The table below lists 15 crystals that contain potassium with their elastic constant C12, Grüneisen parameter, longitudinal speed of sound and linear thermal expansion coefficient at 300 K. All values were calculated with PET-OMAD-S in UPET.

```
crystal	C12 (GPa)	Grüneisen parameter at 300 K	longitudinal speed of sound (km/s)	linear thermal expansion at 300 K (×10⁻⁶/K)
KSnP (P6_3mc)	20	0.409	3.821	6
KSnAs (P6_3mc)	18	0.866	3.352	14
KYO2 (R-3m)	54	1.555	6.013	14
KMgH3 (cubic perovskite)	17	0.892	6.667	16
KRh2P2 (I4/mmm)	70	1.180	4.452	17
KYSe2 (R-3m)	20	1.405	4.123	17
KTlO2 (R-3m)	74	1.705	4.079	18
KYTe2 (R-3m)	15	1.437	3.370	20
KBiS2 (R-3m)	21	1.700	3.848	21
KSnSb (P6_3mc)	15	1.445	2.990	25
KCdSb (P4/nmm)	10	1.513	2.858	29
K2HgO2 (I4/mmm)	19	1.449	3.201	30
KAu3Se2 (P-3m1)	18	0.858	1.714	35
K3Sb (P6_3/mmc)	11	1.607	2.966	43
K2PtCl4 (P4/mmm)	6	1.290	2.702	43
```

On the whole, a higher longitudinal speed of sound tends to come with a higher elastic constant C12. An exception: KMgH3 has a longitudinal speed of sound of 6.667 km/s and KBiS2 one of 3.848 km/s, so the longitudinal speed of sound of KMgH3 is higher. Even so, the elastic constant C12 of KMgH3 (17 GPa) is lower than that of KBiS2 (21 GPa).

Compare KYTe2 with KAu3Se2 as well: with 3.370 km/s against 1.714 km/s, KYTe2 has the higher longitudinal speed of sound, but with 15 GPa against 18 GPa, its elastic constant C12 is lower. The elastic constant C12 is highest for KTlO2 (74 GPa) and lowest for K2PtCl4 (6 GPa).